Table of volume per atom, maximum zone-centre phonon frequency without LO shift and formation energy for crystals of three elements

The table lists the volume per atom, maximum zone-centre phonon frequency without LO shift and formation energy of 13 crystals of three elements, calculated with SevenNet-l3i5 in SevenNet.

| crystal | volume per atom (Å³) | max. phonon at Γ, no LO shift (cm⁻¹) | formation energy (eV/atom) |
|---|---|---|---|
| TiAgRu2 (Heusler) | 15.4 | 221.95 | 0.062 |
| MnNiP2 (P-3m1) | 12.5 | 284.59 | -0.473 |
| Zr6B5C (C2/m) | 14.5 | 543.66 | -0.474 |
| Pb7Se2S5 (C2/m) | 27.9 | 207.82 | -0.546 |
| HfCrN2 (P-3m1) | 10.6 | 375.66 | -0.778 |
| ScGaN2 (P4/mmm) | 10.8 | 512.84 | -0.962 |
| Mg2SnS3 (Immm) | 20.2 | 252.07 | -1.006 |
| TiNb2N3 (P-3m1) | 10.6 | 572.29 | -1.214 |
| ThZnSe3 (Cmcm) | 24.2 | 218.11 | -1.224 |
| LiInO2 (P4/mmm) | 10.6 | 664.56 | -1.342 |
| Sc2CO (R3m) | 14.8 | 689.81 | -1.618 |
| Ca3SnO (Pm-3m) | 22.8 | 282.74 | -1.630 |
| LiTa3O8 (Pmmn) | 13.8 | 976.68 | -2.732 |

On the whole, as maximum zone-centre phonon frequency without LO shift rises, volume per atom falls, with some departures. Sc2CO goes against this: its maximum zone-centre phonon frequency without LO shift is higher than that of HfCrN2 (689.81 cm⁻¹ against 375.66 cm⁻¹), yet its volume per atom is larger (14.8 Å³ against 10.6 Å³).

Averaged over the 3 crystals that contain nitrogen, the volume per atom is 10.7 Å³. For the remaining crystals it is 17.7 Å³. Compare MnNiP2 and Ca3SnO: maximum zone-centre phonon frequency without LO shift 284.59 cm⁻¹ and 282.74 cm⁻¹, volume per atom 12.5 Å³ and 22.8 Å³. Similar in one, clearly apart in the other.